Crystals of space group F-43m: calculated volume per atom and formation energy

Calculations with PBE in VASP supplied the volume per atom and formation energy shown here for 13 crystals of space group F-43m. Unlike the other columns, the mean atomic mass comes directly from the formula, not from calculation.

```
crystal       volume per atom (Å³)  mean atomic mass (u)  formation energy (eV/atom)
SrNdTaZnO6                   13.01                    57                      -2.645
BaCaYAsO6                    13.59                    44                      -2.528
MgZnIn4N4F4                  14.86                    49                      -0.787
Cr4AlAgS8                    18.47                    43                      -0.730
ScTaIr6B                     14.43                   154                      -0.702
Pr3Nd5Cd2Ni2                 28.45                   124                      -0.246
TiNbAlMo                     16.47                    66                      -0.238
CuRh2P2I2                    22.57                    84                      -0.166
V4Al13Ge4                    16.85                    40                      -0.161
Pr4MgCo                      29.15                   108                      -0.087
CaCu5                        14.92                    60                      -0.054
Cu2AuSn                      16.58                   111                       0.050
GeSn14C                      32.87                   109                       0.221
```

Sorting by volume per atom shows a tendency: the larger the volume per atom, the higher the formation energy, with some departures. Consider Pr3Nd5Cd2Ni2 and CaCu5. Although the volume per atom of Pr3Nd5Cd2Ni2 is larger (28.45 Å³ against 14.92 Å³), its formation energy is lower: -0.246 eV/atom against -0.054 eV/atom. Values of volume per atom range from 13.01 Å³ for SrNdTaZnO6 up to 32.87 Å³ for GeSn14C.